# Sulfur-doped crystals that contain oxygen: gap between filled and empty levels, change in volume per atom and distance to the site's neighbours

For 8 sulfur-doped crystals that contain oxygen, the table gives the gap between filled and empty levels, change in volume per atom and distance to the site's neighbours as calculated in the unnamed code at the PBE level.

| crystal | crystal structure | defect | gap between filled and empty levels (eV) | change in volume (%) | mean distance to neighbours (Å) |
|---|---|---|---|---|---|
| SiO2 | P6_322 | S-doped, cell of 36 atoms | 4.20 | 1.902 | 2.106 |
| Si2N2O | Cmc2_1 | S-doped, cell of 40 atoms | 0.95 | 2.144 | 2.231 |
| Mn3O4 | I4_1/amd | S-doped, cell of 28 atoms | 0.00 | 3.855 | 2.302 |
| MgZn2O3 | Pmm2 | S-doped, cell of 48 atoms | 1.36 | 2.362 | 2.311 |
| Mg2ZnO3 | P-3m1 | S-doped, cell of 54 atoms | 2.48 | 3.159 | 2.327 |
| TiO2 | P4_2/mnm | S-doped, cell of 24 atoms | 1.56 | 10.006 | 2.356 |
| ZrTi3O8 | C222 | S-doped, cell of 36 atoms | 2.03 | 2.882 | 2.391 |
| LaClO | P4/nmm | S-doped, cell of 48 atoms | 0.47 | 0.207 | 3.490 |

The gap between filled and empty levels is largest for S-doped SiO2, at 4.20 eV, and smallest for S-doped Mn3O4, at 0.00 eV. The gap between filled and empty levels does not follow the distance to the site's neighbours in any clear way here. Similar distances to the site's neighbours do not guarantee similar gaps between filled and empty levels: S-doped Mn3O4 has 2.302 Å and 0.00 eV, S-doped Mg2ZnO3 has 2.327 Å and 2.48 eV.